### Elastic constant C33, maximum zone-centre phonon frequency without LO shift and Young's modulus for a set of crystals that contain cadmium

The following table presents calculated values of the elastic constant C33, maximum zone-centre phonon frequency without LO shift and Young's modulus for 12 crystals that contain cadmium. The calculations were performed in SevenNet 0.13.0 with SevenNet-l3i5. It should be kept in mind that the mean atomic mass follows from the formula and is therefore not an outcome of the calculations.

```
crystal,structure,C33 (GPa),mean atomic mass (u),"max. phonon at Γ, no LO shift (cm⁻¹)",Young's modulus (GPa)
CdCS3,R-3c,50.31,44.12,781.6,23.37
AlInCd3O6,R3m,239.98,52.28,662.8,76.62
ZnCdGe2O6,R3,129.90,41.90,648.2,110.23
CdPbSb4O12,P-31m,102.13,55.48,639.6,111.03
MgCdGeSnO6,R3,188.81,42.40,625.8,156.72
MgZnCdO3,P3m1,264.15,41.68,498.9,152.15
Be2Cd3Te5,R3m,80.13,99.33,445.3,38.71
Ca2ZnCdO4,P4/mmm,212.96,40.24,416.8,158.68
AlTlCdTe4,I-4,32.91,122.02,287.7,29.26
VCd2Ge,P4/mmm,80.82,87.10,153.0,28.59
CdHg4Te5,I-4m2,42.39,155.28,134.0,32.21
CdAuSn2,P-6m2,64.97,136.70,116.8,19.95
```

Among these crystals, the elastic constant C33 is highest for MgZnCdO3 (264.15 GPa) and lowest for AlTlCdTe4 (32.91 GPa). In most cases, a higher elastic constant C33 is accompanied by a lower mean atomic mass. The tendency does not hold for AlInCd3O6 and ZnCdGe2O6. The elastic constant C33 is 239.98 GPa for AlInCd3O6 and 129.90 GPa for ZnCdGe2O6, but the mean atomic mass of AlInCd3O6, 52.28 u, is higher than the 41.90 u of ZnCdGe2O6. The 6 crystals that contain oxygen have a mean elastic constant C33 of 189.66 GPa, against 58.59 GPa for the remaining crystals.

These results do not indicate whether all of the crystals can be made. Some of them remain purely theoretical.